Here we compare 10 crystals of space group P6_3mc that contain carbon. We calculate their band gap and lattice parameter c with PBEsol, using SIESTA.

| crystal | band gap (eV) | c (Å) |
|---|---|---|
| WC | 0.000 | 11.919 |
| VSbC2 | 0.000 | 11.592 |
| TaSiC2 | 0.000 | 11.071 |
| TaC | 0.000 | 10.994 |
| AlTlCO | 0.000 | 10.876 |
| NbGaC2 | 0.206 | 10.802 |
| TaGaC2 | 0.509 | 10.782 |
| VSiC2 | 0.000 | 10.518 |
| VGaC2 | 0.374 | 10.406 |
| AlGaCO | 0.678 | 10.061 |

The lattice parameter c ranges from 10.061 Å for AlGaCO to 11.919 Å for WC. The lattice parameter c and the band gap mostly move in opposite directions in this table. The tendency fails for NbGaC2 against VSiC2: the lattice parameter c of NbGaC2 is larger (10.802 Å versus 10.518 Å), and still its band gap is larger (0.206 eV versus 0.000 eV).